# Table: bulk modulus, density and mean nearest-neighbour distance for crystals of space group Pm-3m that contain selenium

The table below lists the bulk modulus, density and mean nearest-neighbour distance of 13 crystals of space group Pm-3m that contain selenium, which I calculated with PBEsol in SIESTA.

\begin{tabular}{lrrr}
\hline
crystal & bulk modulus (GPa) & density (g/cm³) & mean nearest-neighbour distance (Å) \\
\hline
Ba4TeSe3 & 39.21 & 5.111 & 3.336 \\
SnPb3Se4 & 53.63 & 7.678 & 3.056 \\
Sr4SeS3 & 51.96 & 3.947 & 3.024 \\
Sn3PbSe4 & 54.71 & 6.631 & 3.019 \\
La4Se3S & 79.17 & 6.335 & 3.001 \\
CaSn3Se4 & 55.58 & 5.525 & 2.991 \\
Ca3SnSe4 & 54.97 & 4.450 & 2.958 \\
La4SeS3 & 85.18 & 5.943 & 2.944 \\
Se & 79.13 & 5.894 & 2.813 \\
Mg3ZnSe4 & 68.62 & 4.676 & 2.722 \\
Zn4TeSe3 & 75.52 & 6.493 & 2.715 \\
Pt4Se3S & 160.23 & 12.508 & 2.592 \\
Pt4SeS3 & 173.32 & 12.289 & 2.527 \\
\hline
\end{tabular}

- Where the bulk modulus is higher, the mean nearest-neighbour distance is mostly smaller.
- Compare La4Se3S and Mg3ZnSe4. The bulk modulus is 79.17 GPa for La4Se3S and 68.62 GPa for Mg3ZnSe4, the mean nearest-neighbour distance 3.001 Å and 2.722 Å. Here the crystal with the higher bulk modulus has the larger mean nearest-neighbour distance, contrary to the trend.
- Among the 5 crystals that contain sulfur, the bulk modulus averages 109.97 GPa. Among the others it averages 60.17 GPa.
- Of the crystals in the table, Pt4SeS3 has the highest bulk modulus (173.32 GPa) and Ba4TeSe3 the lowest (39.21 GPa).